We calculated the substitution energy and maximum gap near the Fermi level of 11 sulfur-doped crystals that contain nitrogen with PBE, using CP2K 2026.2. The values are collected below.

```
crystal     crystal structure                     defect  substitution energy (eV)  max. gap near the Fermi level (eV)
Sc4In3N7                 C2/m  S-doped, cell of 28 atoms                      0.95                                1.33
B6PN5                      Cm  S-doped, cell of 36 atoms                      5.54                                0.89
Si5GeN8                    Pm  S-doped, cell of 28 atoms                      4.37                                2.02
Si3Ge3N8                   R3  S-doped, cell of 28 atoms                      3.73                                1.47
Ge3N4                   I-43d  S-doped, cell of 28 atoms                      2.20                                0.80
NbN                    I4_1md  S-doped, cell of 36 atoms                      2.29                                0.26
ScGaN2                   R-3m  S-doped, cell of 28 atoms                      1.82                                1.62
Li16Nb2N8O                R-3  S-doped, cell of 27 atoms                      0.96                                2.57
AlB2N3                   Imm2  S-doped, cell of 30 atoms                      5.76                                2.24
Sc3AlN4                 Pm-3m  S-doped, cell of 32 atoms                      2.04                                0.39
Hf3Ge3N8                   R3  S-doped, cell of 28 atoms                      0.16                                1.31
```

The maximum gap near the Fermi level varies without a clear pattern when the crystals are ordered by substitution energy. The highest substitution energy in the table belongs to S-doped AlB2N3 (5.76 eV), the lowest to S-doped Hf3Ge3N8 (0.16 eV). S-doped Sc4In3N7 and S-doped Li16Nb2N8O have nearly the same substitution energy (0.95 eV and 0.96 eV) but clearly different maximum gaps near the Fermi level (1.33 eV and 2.57 eV). Defect energies are given for neutral defects, with atoms exchanged with the pure elements.